# Maximum gap near the Fermi level and maximum shift of a host atom of point defects in crystals that contain arsenic

The table lists maximum gap near the Fermi level and maximum shift of a host atom for 12 point defects in crystals that contain arsenic. All values were calculated with PBE in GPAW 26.7.0.

```
crystal    crystal structure                                                                     defect  max. gap near the Fermi level (eV)  max. shift of a host atom (Å)
GaAs                   I-4m2   As interstitial, −2% biaxial strain in the (001) plane, cell of 33 atoms                                0.45                           0.91
Li3As                  Fm-3m                       Li vacancy (next to 4 As and 4 Li), cell of 63 atoms                                1.15                           0.88
Ga2BAs3                 Imm2                                           B interstitial, cell of 31 atoms                                0.40                           0.78
Al5GaAs6                Pmm2                                 Al vacancy (site 3 of 3), cell of 23 atoms                                1.33                           0.75
LiGaAsI                  R3m                                               As vacancy, cell of 27 atoms                                0.66                           0.69
BAs                    I-4m2  O interstitial, −0.8% biaxial strain in the (001) plane, cell of 33 atoms                                1.01                           0.50
GaAlAs2                   Cm                                 Al vacancy (site 2 of 3), cell of 23 atoms                                0.51                           0.20
Al2AsP                 P-4m2                                        As-on-Al antisite, cell of 32 atoms                                0.45                           0.18
Al5As4P                  R3m                                 Al vacancy (site 3 of 5), cell of 29 atoms                                0.81                           0.17
Al3As2P                 Imm2                                         As-on-P antisite, cell of 30 atoms                                1.47                           0.07
Al3Ga5As8               P3m1                          Ga-on-Al antisite (site 3 of 3), cell of 48 atoms                                0.52                           0.02
Ga3AlAs4                  Cm                                        Ga-on-Al antisite, cell of 32 atoms                                0.38                           0.02
```

Knowing the maximum shift of a host atom of a crystal in this table says little about its maximum gap near the Fermi level. The 7 crystals that contain aluminium have a mean maximum shift of a host atom of 0.20 Å. The other crystals have a mean maximum shift of a host atom of 0.75 Å.